Here are 16 crystals of space group Amm2 with their formation energies. The values come from PBEsol calculations run in Quantum ESPRESSO 7.5. The mean atomic mass is simply taken from each formula and isn't part of the calculated results.

```
crystal      formation energy (eV/atom)  mean atomic mass (u)
Mg3Al5                            0.022                 25.98
In4SbAs2P                        -0.138                 95.23
B4AsP2N                          -0.160                 24.26
Ti2In3Au3                        -0.220                128.89
Hf3Ti3Al2Au                      -0.272                103.33
Hf2NiCu                          -0.314                119.80
Ga4As3P                          -0.329                 66.83
Ni2AsP                           -0.383                 55.82
Ti3CdNi3Si2                      -0.528                 54.25
Nb2CN                            -0.937                 52.96
IrMoO5                           -1.359                 52.60
SrHf2PbS6                        -1.477                 84.42
Mg2CrSeO8                        -1.851                 25.63
TaNb2VO10                        -2.584                 41.26
BaSrTa2O6                        -2.818                 68.28
KScTi2O6                         -2.996                 27.58
```

I don't see any clear relation between formation energy and mean atomic mass in this table.